Table of density of states near the Fermi level and maximum atomic spin moment for films with (11-20) faces

The following table gives density of states near the Fermi level and maximum atomic spin moment for 8 films with (11-20) faces. The values were obtained with PBEsol, as implemented in GPAW.

| crystal | crystal structure | film | DOS within 0.2 eV of the Fermi level (states/eV per atom) | max. spin moment of an atom (μB) |
|---|---|---|---|---|
| FePt(11-20) | R-3m | 5.4 Å | 0.96 | 2.99 |
| FeNiPt(11-20) | P3m1 | 6.6 Å | 0.96 | 2.98 |
| FeNi(11-20) | R-3m | 4.9 Å | 1.06 | 2.88 |
| FeCoNi(11-20) | P3m1 | 4.9 Å | 1.23 | 2.86 |
| FeCo(11-20) | R-3m | 5.0 Å | 1.14 | 2.81 |
| CoPt(11-20) | R-3m | 9.3 Å | 1.23 | 2.02 |
| Fe3Ge2(11-20) | P-6m2 | 3.9 Å | 1.17 | 1.98 |
| CoNi(11-20) | WC type | 4.9 Å | 1.45 | 1.93 |

FePt(11-20) shows the largest maximum atomic spin moment in the table, 2.99 μB, while CoNi(11-20) shows the smallest, 1.93 μB. In general, the density of states near the Fermi level is lower where the maximum atomic spin moment is larger. The tendency fails for FeCoNi(11-20) and Fe3Ge2(11-20). Although FeCoNi(11-20) has the larger maximum atomic spin moment, 2.86 μB against 1.98 μB, its density of states near the Fermi level of 1.23 states/eV per atom is higher than the 1.17 states/eV per atom of Fe3Ge2(11-20).